Crystals that contain titanium: formation energy, density and volume per atom

Here we have 16 crystals that contain titanium, and the table gives their formation energy, density and volume per atom as we calculate them with SevenNet-l3i5 in SevenNet 0.13.0. Unlike the other columns, the mean atomic mass follows from the formula rather than from the calculations.

| crystal | structure | mean atomic mass (u) | formation energy (eV/atom) | density (g/cm³) | volume per atom (Å³) |
|---|---|---|---|---|---|
| TiW6 | C2/m | 164.42 | -0.0304 | 16.81 | 16.245 |
| ZrTiPb2O6 | P4mm | 64.95 | -2.3754 | 7.50 | 14.380 |
| CaTiN2 | P-6m2 | 28.99 | -0.8863 | 3.48 | 13.852 |
| HfTiO4 | C2/m | 48.39 | -3.2931 | 5.97 | 13.466 |
| TiSnPb2O6 | P4/mmm | 67.70 | -1.8165 | 8.46 | 13.291 |
| Ti5Al2C3 | R-3m | 32.93 | -0.8112 | 4.12 | 13.288 |
| HfTiO4 | P2/c | 48.39 | -3.2867 | 6.20 | 12.953 |
| TiAlNi2 | Heusler | 48.06 | -0.6545 | 6.26 | 12.748 |
| KLaTi2O6 | Pmm2 | 36.97 | -3.0577 | 4.97 | 12.348 |
| KLaTi2O6 | P4/mmm | 36.97 | -3.0567 | 5.02 | 12.224 |
| SrCaTi2O6 | Imm2 | 31.94 | -3.1329 | 4.45 | 11.929 |
| TiTaB2 | R-3m | 62.61 | -0.5787 | 8.74 | 11.890 |
| HfTi3O8 | Immm | 37.51 | -3.1296 | 5.56 | 11.202 |
| HfTi3N4 | P4/mmm | 47.26 | -1.7543 | 7.68 | 10.223 |
| HfTiO4 | R-3m | 48.39 | -3.0999 | 7.93 | 10.138 |
| Ti2NO | R-3m | 31.43 | -2.1478 | 5.20 | 10.044 |

If we scan the density column, TiW6 comes out on top and CaTiN2 ends up at the bottom. The table shows a clear tendency. Crystals whose mean atomic mass is higher mostly have a density that is higher too. HfTiO4 (C2/m) breaks this: its mean atomic mass is 48.39 u against 47.26 u for HfTi3N4, so it has the higher mean atomic mass, yet its density of 5.97 g/cm³ is lower than the 7.68 g/cm³ of HfTi3N4. HfTiO4 (C2/m) has the heavier atoms, yet it is the less dense of the two. The reason is that its atoms take up more room, 13.466 Å³ per atom against 10.223 Å³ for HfTi3N4. Density is mean atomic mass over volume per atom, so the extra volume outweighs the extra mass.